The 13 point defects in crystals that contain zirconium in the table below were treated with PBEsol in VASP 6.6.1, and their calculated density of states near the Fermi level and change in volume per atom are listed.

| crystal | crystal structure | defect | DOS within 0.4 eV of the Fermi level (states/eV per atom) | change in volume (%) |
|---|---|---|---|---|
| ZrHfGe2S8 | P422 | 12.5% N | 0.3 | -6.106 |
| ZrTiCN | P4mm | 25% V | 0.3 | -4.231 |
| ZrAl3 | Cu3Au type | Nb-doped, cell of 32 atoms | 0.5 | -1.007 |
| ZrHf4TiN6 | Cm | 12.5% Nb | 0.3 | -0.710 |
| ZrNb2 | cubic Laves | 25% Hf | 1.5 | -0.397 |
| Zr5Sb4 | P6_3/mcm | 10% Hf | 0.6 | -0.237 |
| Zr2HfN3 | Immm | 6.67% O | 0.3 | 0.072 |
| ZrV2 | cubic Laves | Sc-doped, cell of 24 atoms | 1.8 | 0.123 |
| Zr3Ag | P4/mmm | 8.33% Sc, −1% biaxial strain in the (001) plane | 1.2 | 0.298 |
| ZrTiN2 | P3m1 | 5.56% C | 0.4 | 0.374 |
| ZrHfSi2 | Amm2 | Ge-doped, cell of 24 atoms | 0.3 | 0.489 |
| ZrZn2Al | P4/mmm | 25% Cd | 0.4 | 2.078 |
| ZrHf3C3N | R3m | P-doped, cell of 32 atoms | 0.2 | 2.587 |

Values of the change in volume per atom range from -6.106 % for ZrHfGe2S8 with 12.5% N to 2.587 % for P-doped ZrHf3C3N. For the crystals in the table, the density of states near the Fermi level and the change in volume per atom appear to be unrelated.